## Results for crystals of space group P4/mmm: density and mean nearest-neighbour distance

For this part of the work we calculated the density and mean nearest-neighbour distance of 15 crystals of space group P4/mmm, using MACE-MPA-0 as implemented in MACE, and the results are collected in the table below. The mean atomic mass depends only on the formula, so it is not an outcome of the calculations.

```
crystal     density (g/cm³)  mean nearest-neighbour distance (Å)  mean atomic mass (u)
Li5MoAs2N             3.906                                2.226                  32.7
NaCuO                 3.784                                2.044                  34.2
SrTi2GeO6             4.846                                2.118                  35.2
NbAlC2                5.443                                2.214                  36.0
KCu4O3                5.082                                2.197                  42.7
MgSnO2                5.218                                2.261                  43.8
Ti6AlInC2             5.121                                2.260                  45.3
La2ScFeO6             6.136                                2.137                  47.5
Ca6As2TeC             2.787                                2.918                  53.0
Ba3ZrPb2O9            7.296                                2.324                  70.8
CoMo                  9.627                                2.538                  77.4
YBi2BrO4              7.562                                2.431                  81.3
NiIr                 16.230                                2.606                 125.5
TaWGe2               12.372                                2.572                 127.5
NbW                  13.405                                2.800                 138.4
```

The table suggests that a larger mean nearest-neighbour distance goes, more often than not, with a higher mean atomic mass. The comparison between Li5MoAs2N and La2ScFeO6 runs the other way. Although the mean nearest-neighbour distance of Li5MoAs2N is larger, at 2.226 Å against 2.137 Å, its mean atomic mass is lower, at 32.7 u against 47.5 u.